**Crystals that contain silver, computed density, density of states near the Fermi level and volume per atom**

For 8 crystals that contain silver, density, density of states near the Fermi level and volume per atom were calculated with PBE+D3(BJ), using CP2K 2026.2. The results are tabulated below. Mean atomic mass is not a calculated result. It follows from the formula.

| crystal | structure | density (g/cm³) | DOS within 0.2 eV of the Fermi level (states/eV per atom) | mean atomic mass (u) | volume per atom (Å³) |
|---|---|---|---|---|---|
| AgF2 | rutile | 5.389 | 0.6 | 49 | 14.98 |
| AgF2 | P2_1/c | 5.276 | 0.5 | 49 | 15.30 |
| Li3Ag | I4/mmm | 3.475 | 0.4 | 32 | 15.37 |
| Li3Ag | Fm-3m | 3.470 | 0.4 | 32 | 15.40 |
| LiAg2 | P6/mmm | 7.249 | 0.3 | 74 | 17.00 |
| CuAgAu2Sn2 | Immm | 11.556 | 0.3 | 134 | 19.22 |
| In3Ag2Au | Amm2 | 10.287 | 0.3 | 126 | 20.37 |
| In2AgSn2 | I4mm | 7.746 | 0.5 | 115 | 24.65 |

At the top of the volume per atom range is In2AgSn2 with 24.65 Å³. At the bottom is AgF2 (rutile) with 14.98 Å³. The table shows a tendency for volume per atom to follow mean atomic mass. Crystals with a higher mean atomic mass mostly have a larger volume per atom. AgF2 (rutile) and Li3Ag (I4/mmm) go against this tendency. AgF2 (rutile) has the higher mean atomic mass (49 u against 32 u), yet its volume per atom is smaller: 14.98 Å³ against 15.37 Å³. Comparing AgF2 (P2_1/c) with Li3Ag (Fm-3m) gives a further exception. With 49 u, the mean atomic mass of AgF2 (P2_1/c) is higher than the 32 u of Li3Ag (Fm-3m), but the volume per atom of AgF2 (P2_1/c) is smaller: 15.30 Å³ versus 15.40 Å³. Averaged over the 3 crystals that contain lithium, volume per atom is 15.92 Å³. Over the remaining crystals it is 18.90 Å³.